Lattice parameter c and volume per atom across crystals of space group P-3c1 that contain oxygen

Here are lattice parameter c and volume per atom for 9 crystals of space group P-3c1 that contain oxygen. All values come from MACE-MPA-0 calculations run in MACE 0.3.16.

```
crystal       c (Å)  volume per atom (Å³)
Mg4As2O9    13.7672                 10.20
Ta2Fe4O9    14.4867                 11.84
MgSc2Si2O8  14.6795                 13.38
CaAl2Si2O8  14.9858                 13.27
Sc2CdSi2O8  15.1752                 14.67
CaGa2Si2O8  15.2290                 13.83
CaSc2Si2O8  15.6277                 14.95
CaIn2Si2O8  15.6511                 15.32
BaSc2Si2O8  16.5867                 17.13
```

The volume per atom of BaSc2Si2O8 is largest in the table at 17.13 Å³, while that of Mg4As2O9 is smallest at 10.20 Å³. On the whole, crystals with a larger volume per atom also have a larger lattice parameter c, though not every pair follows this. Compare MgSc2Si2O8 with CaAl2Si2O8: volume per atom is 13.38 Å³ and 13.27 Å³, lattice parameter c is 14.6795 Å and 14.9858 Å. So MgSc2Si2O8 has the larger volume per atom but the smaller lattice parameter c. Down the group the volume per atom goes up step by step, as CaAl2Si2O8 13.27 Å³, CaGa2Si2O8 13.83 Å³, CaIn2Si2O8 15.32 Å³ shows.